r2SCAN calculations in GPAW give the densities of states near the Fermi level shown below for 8 crystals that contain arsenic. Only the mean atomic mass is not a calculated quantity, as it is set by the formula.

<table>
<tr><th>crystal</th><th>DOS within 0.2 eV of the Fermi level (states/eV per atom)</th><th>mean atomic mass (u)</th></tr>
<tr><td>Ga3InAs2N2 (Pm)</td><td>0.09</td><td>62.7</td></tr>
<tr><td>Cu4SnAs4 (P-43m)</td><td>0.49</td><td>74.7</td></tr>
<tr><td>MgPbAs2 (P3m1)</td><td>0.10</td><td>95.3</td></tr>
<tr><td>BaPdAs (P-6m2)</td><td>0.55</td><td>106.2</td></tr>
<tr><td>Al3InAs4 (P2/m)</td><td>0.22</td><td>61.9</td></tr>
<tr><td>BaHg2AsP (P4mm)</td><td>0.08</td><td>128.9</td></tr>
<tr><td>InAs (NiAs type)</td><td>0.35</td><td>94.9</td></tr>
<tr><td>Ga2SbAs (R3m)</td><td>0.01</td><td>84.0</td></tr>
</table>

BaPdAs shows the highest density of states near the Fermi level here (0.55 states/eV per atom), while Ga2SbAs shows the lowest (0.01 states/eV per atom). Sorting by the density of states near the Fermi level gives no clear trend in the mean atomic mass.